For each of 8 crystals of two elements, the effective electron mass and minimum direct gap were calculated using vdW-DF-C09 as implemented in SIESTA 5.4.2, and the results are collected in the following table. Prior to these calculations, the geometries were optimised with PBEsol.

```
crystal       electron mass (mₑ)  minimum direct gap (eV)
Rb2S (Pnma)                 0.28                    2.058
Na2S (Pnma)                 0.25                    2.231
Cs2S (Pnma)                 0.29                    2.245
K2S (Pnma)                  0.31                    2.394
ZnS (P6_3mc)                0.17                    2.395
B6P (R-3m)                  0.38                    2.478
SiC (R3m)                   0.51                    2.909
Li2S (Pnma)                 0.80                    4.057
```

Li2S shows the largest minimum direct gap of all entries, 4.057 eV. At the other end of the range lies Rb2S, with 2.058 eV. As a rule, though not in every case, the effective electron mass is larger for crystals whose minimum direct gap is larger. ZnS and Rb2S provide a counterexample. The minimum direct gap of ZnS is larger (2.395 eV against 2.058 eV), but the effective electron mass of ZnS is smaller (0.17 mₑ against 0.28 mₑ). Replacing one element by the one below it in the same group does not shift the minimum direct gap in a single direction: Li2S 4.057 eV, Na2S 2.231 eV, K2S 2.394 eV, Rb2S 2.058 eV, Cs2S 2.245 eV.